The table lists the volume per atom and lattice parameter c of 14 crystals of the NiAs type, calculated with PET-OMAD-S in UPET 0.3.1. Unlike the other columns, the mean atomic mass is not calculated but taken from the formula.

<table>
<tr><th>crystal</th><th>volume per atom (Å³)</th><th>c (Å)</th><th>mean atomic mass (u)</th></tr>
<tr><td>CrN</td><td>7.787</td><td>5.105</td><td>33.0</td></tr>
<tr><td>GaN</td><td>9.637</td><td>5.044</td><td>41.9</td></tr>
<tr><td>AlRh</td><td>13.830</td><td>7.656</td><td>64.9</td></tr>
<tr><td>OsSi</td><td>14.377</td><td>5.817</td><td>109.2</td></tr>
<tr><td>TiSi</td><td>14.608</td><td>8.212</td><td>38.0</td></tr>
<tr><td>ZnS</td><td>16.012</td><td>5.796</td><td>48.7</td></tr>
<tr><td>LiCl</td><td>16.198</td><td>5.973</td><td>21.2</td></tr>
<tr><td>PdSe</td><td>17.763</td><td>5.611</td><td>92.7</td></tr>
<tr><td>AlAs</td><td>18.021</td><td>5.931</td><td>51.0</td></tr>
<tr><td>LiAu</td><td>18.024</td><td>5.349</td><td>102.0</td></tr>
<tr><td>RhSn</td><td>18.692</td><td>5.687</td><td>110.8</td></tr>
<tr><td>HgS</td><td>20.825</td><td>6.531</td><td>116.3</td></tr>
<tr><td>YTe</td><td>28.250</td><td>7.727</td><td>108.3</td></tr>
<tr><td>SbTe</td><td>29.153</td><td>8.557</td><td>124.7</td></tr>
</table>

The largest volume per atom in the table belongs to SbTe, at 29.153 Å³, and the smallest to CrN, at 7.787 Å³. In general, the mean atomic mass is higher where the volume per atom is larger. Compared with OsSi, AlAs goes against the tendency. Its volume per atom is larger (18.021 Å³ against 14.377 Å³), but its mean atomic mass is lower (51.0 u against 109.2 u). A similar exception appears for LiCl relative to AlRh. Its volume per atom is larger (16.198 Å³ against 13.830 Å³), while its mean atomic mass is lower (21.2 u against 64.9 u). A similar volume per atom does not imply a similar mean atomic mass: OsSi and TiSi have volumes per atom of 14.377 Å³ and 14.608 Å³ but mean atomic masses of 109.2 u and 38.0 u.